Values of Poisson's ratio, band gap and shear modulus for 10 crystals of space group P3m1 that contain sulfur are given below. They were calculated with the unnamed plane-wave code at the rVV10 level.

```
crystal      Poisson's ratio  band gap (eV)  shear modulus (GPa)
W3MoSe2S6             0.2350            0.4                 36.8
WMoSe2S2              0.2365            0.5                 35.0
Si4Se7S               0.2462            0.3                 24.2
HfSnSe2S2             0.2600            0.6                 20.6
Sn4SeS7               0.2638            0.9                 20.2
PtSnSe2S2             0.2844            0.0                 22.1
V2TeSe2S              0.2879            0.0                 19.0
In4TeSeS2             0.2885            0.0                 14.1
Sn4Se7S               0.2887            0.2                 17.2
Zr4Te3Se3S2           0.3692            0.0                 10.1
```

Crystals with a higher Poisson's ratio mostly have a smaller band gap. An exception: Sn4SeS7 has a higher Poisson's ratio than W3MoSe2S6 (0.2638 against 0.2350), yet its band gap of 0.9 eV is larger than the 0.4 eV of W3MoSe2S6. Sn4Se7S is another exception. It has the higher Poisson's ratio (0.2887 against 0.2844 for PtSnSe2S2), but its band gap is larger: 0.2 eV against 0.0 eV. The 3 crystals that contain tellurium have a mean band gap of 0.0 eV. The others have a mean of 0.4 eV.